Crystals of space group P6_3mc that contain tin and their calculated band gap and lattice parameter a

For 11 crystals of space group P6_3mc that contain tin we calculated the band gap and lattice parameter a with LDA, using GPAW, and the results are collected in the table below. The mean atomic mass needs no calculation, as it follows from the formula alone.

```
crystal,mean atomic mass (u),band gap (eV),a (Å)
LuAuSn,163.55,0.0,4.550
KSnBi,122.26,0.0,4.429
KSnSb,93.19,0.2,4.314
SnSe2,92.22,0.0,3.800
Ge3Sn,84.15,0.0,4.126
KSnAs,77.58,0.4,4.058
SnC,65.36,1.1,3.520
KSnP,62.93,0.8,3.928
SnS2,60.94,0.8,3.625
NaSnP,57.56,0.5,3.828
NaSnN,51.90,1.2,3.279
```

As a rule, though not in every case, the crystals with a larger lattice parameter a are also those with a higher mean atomic mass. NaSnP and SnC go against this tendency: with a lattice parameter a of 3.828 Å, NaSnP exceeds SnC (3.520 Å) in this respect, yet its mean atomic mass, 57.56 u, is lower than that of SnC, 65.36 u.